This table gives the mean nearest-neighbour distance, formation energy and Fermi velocity of 8 crystals of space group P3m1 as calculated with PBEsol in GPAW. Mean atomic masses were worked out from the formulas and do not depend on the method of calculation.

| crystal | mean nearest-neighbour distance (Å) | mean atomic mass (u) | formation energy (eV/atom) | mean Fermi velocity (×10⁵ m/s) |
|---|---|---|---|---|
| TiGeSnC | 2.180 | 63 | 0.48 | 2.75 |
| AlCoRh | 2.502 | 63 | -0.25 | 2.94 |
| TiTeO | 2.258 | 64 | -1.73 | 1.98 |
| CuSbSe2 | 2.469 | 86 | 0.01 | 4.00 |
| MnNiPt | 2.517 | 103 | 0.03 | 2.89 |
| CoCuPt | 2.531 | 106 | 0.05 | 3.71 |
| InAgAuSb | 2.794 | 135 | -0.10 | 9.71 |
| CdSiBi2 | 2.718 | 140 | 0.35 | 4.30 |

Of all crystals in the table, InAgAuSb has the highest Fermi velocity, at 9.71 ×10⁵ m/s, and TiTeO the lowest, at 1.98 ×10⁵ m/s. In most pairs of crystals, the one with the higher Fermi velocity also has the larger mean nearest-neighbour distance. Compare CuSbSe2 with MnNiPt: although CuSbSe2 has the higher Fermi velocity, 4.00 ×10⁵ m/s as opposed to 2.89 ×10⁵ m/s, its mean nearest-neighbour distance (2.469 Å) is smaller than that of MnNiPt (2.517 Å).